# Calculated density of states near the Fermi level, change in volume per atom and distance to the site's neighbours of point defects in crystals that contain niobium

Listed below are the density of states near the Fermi level, change in volume per atom and distance to the site's neighbours of 12 point defects in crystals that contain niobium, each of them calculated at the PBE level with VASP 6.6.1.

```
crystal     crystal structure                      defect  DOS within 0.4 eV of the Fermi level (states/eV per atom)  change in volume (%)  mean distance to neighbours (Å)
Ba2TiNbO6              P4/mmm  Cs-doped, cell of 30 atoms                                                      0.176                   1.3                             2.96
NbWSi4                   C2/m                    8.33% Ga                                                      0.295                   1.2                             2.69
Ta4NbC5                I4/mmm                       20% N                                                      0.343                  −0.7                             2.25
Sr2TiNbO6              P4/mmm                    8.33% As                                                      0.173                   8.2                             2.37
TaNb2N3                 P-6m2                     16.7% C                                                      0.263                   0.9                             2.23
TaNbP2                   Pmm2                      25% Hf                                                      0.334                   1.7                             2.61
Ti5Nb2C3N4                R3m                       25% O                                                      0.377                   0.9                             2.25
HfNbAlC                 P-6m2                      25% Zr                                                      0.343                   2.4                             2.27
Ta2Nb4CN2                  C2                      25% Pb                                                      0.473                   7.2                             2.59
Ti4NbN5                  R-3m                       20% O                                                      0.483                   1.0                             2.22
NbN                   WC type                      25% Ta                                                      0.110                   0.1                             2.23
ZrHfNb2O8               P-4m2                     12.5% H                                                      0.505                  −2.2                             2.04
```

Of all the crystals listed, Cs-doped Ba2TiNbO6 shows the largest distance to the site's neighbours (2.96 Å), while the smallest distance to the site's neighbours belongs to ZrHfNb2O8 with 12.5% H (2.04 Å). The distance to the site's neighbours and the change in volume per atom broadly move together in this set, so that crystals with a larger distance to the site's neighbours mostly show a larger change in volume per atom as well. Cs-doped Ba2TiNbO6 runs against this tendency: its distance to the site's neighbours of 2.96 Å is larger than that of Sr2TiNbO6 with 8.33% As (2.37 Å), yet its change in volume per atom, 1.3 %, is smaller than the 8.2 % found for Sr2TiNbO6 with 8.33% As. Although the distance to the site's neighbours of TaNbP2 with 25% Hf (2.61 Å) is almost identical to that of Ta2Nb4CN2 with 25% Pb (2.59 Å), the two differ markedly in change in volume per atom, with 1.7 % against 7.2 %.